Using GPAW at the PBEsol level, we have calculated the work function and density of states near the Fermi level of 12 films with (11-20) faces, and the table below sets them side by side. The starting point for these calculations was a set of structures already relaxed with PBE.

| crystal | crystal structure | film | work function (eV) | DOS within 0.2 eV of the Fermi level (states/eV per atom) |
|---|---|---|---|---|
| HfGa(11-20) | WC type | 10.9 Å | 3.3 | 0.81 |
| Be(11-20) | hcp | 3.4 Å | 3.5 | 0.13 |
| Zr3Hf2Ga(11-20) | – | 10 Å, Ga at the surface | 3.7 | 1.27 |
| GeSn2Pb(11-20) | P3m1 | 9.2 Å | 4.0 | 0.38 |
| MgPb(11-20) | R-3m | 3.6 Å | 4.1 | 0.63 |
| TiSiN2(11-20) | R-3m | 5.6 Å | 4.1 | 0.63 |
| Al(11-20) | hcp | 15.8 Å | 4.2 | 0.44 |
| AlCo(11-20) | R-3m | 5.4 Å | 4.2 | 1.03 |
| MoN(11-20) | WC type | 7.2 Å | 4.5 | 0.69 |
| WN(11-20) | WC type | 10.0 Å | 4.5 | 0.45 |
| InAuSb2(11-20) | R3m | 9.0 Å | 4.6 | 0.56 |
| Cu2TeSe(11-20) | P-6m2 | 4.1 Å | 4.9 | 1.00 |

The density of states near the Fermi level is highest for Zr3Hf2Ga(11-20), where it reaches 1.27 states/eV per atom, and lowest for Be(11-20), where it comes to 0.13 states/eV per atom. For these crystals, knowing the density of states near the Fermi level tells us little about the work function, since the two are not clearly related here.